### Mean nearest-neighbour distance, minimum direct gap and minimum optical phonon frequency of crystals that contain sodium

Below, 7 crystals that contain sodium are listed together with their mean nearest-neighbour distance, minimum direct gap and minimum optical phonon frequency. All values were computed in Quantum ESPRESSO 7.5 with PBE+D3(BJ).

| crystal | structure | mean nearest-neighbour distance (Å) | minimum direct gap (eV) | min. optical phonon at Γ (cm⁻¹) |
|---|---|---|---|---|
| NaHO | P2_1/m | 1.4301 | 3.4 | -271 |
| Na2MgF4 | I4/mmm | 2.0249 | 6.0 | -44 |
| NaBiO2 | P4mm | 2.2521 | 1.3 | 165 |
| Na5PH2 | P4/mmm | 2.4147 | 0.5 | 109 |
| Na4SrS2F2 | P4/mmm | 2.4577 | 1.8 | -28 |
| Na4SrSe2F2 | P4/mmm | 2.5137 | 1.5 | -26 |
| Na2S | antifluorite | 2.7919 | 2.6 | 198 |

Na2S and NaHO mark the two ends of the minimum optical phonon frequency range, at 198 cm⁻¹ and -271 cm⁻¹ respectively. Mean nearest-neighbour distance and minimum optical phonon frequency are positively correlated in this set: crystals whose mean nearest-neighbour distance is larger mostly have a higher minimum optical phonon frequency. Na4SrS2F2 and NaBiO2 run counter to this tendency. With 2.4577 Å, Na4SrS2F2 has a larger mean nearest-neighbour distance than NaBiO2 with 2.2521 Å, but a lower minimum optical phonon frequency: -28 cm⁻¹ compared with 165 cm⁻¹. In the table, negative phonon frequencies stand for imaginary frequencies. Where they occur, the structure is not stable in the given form.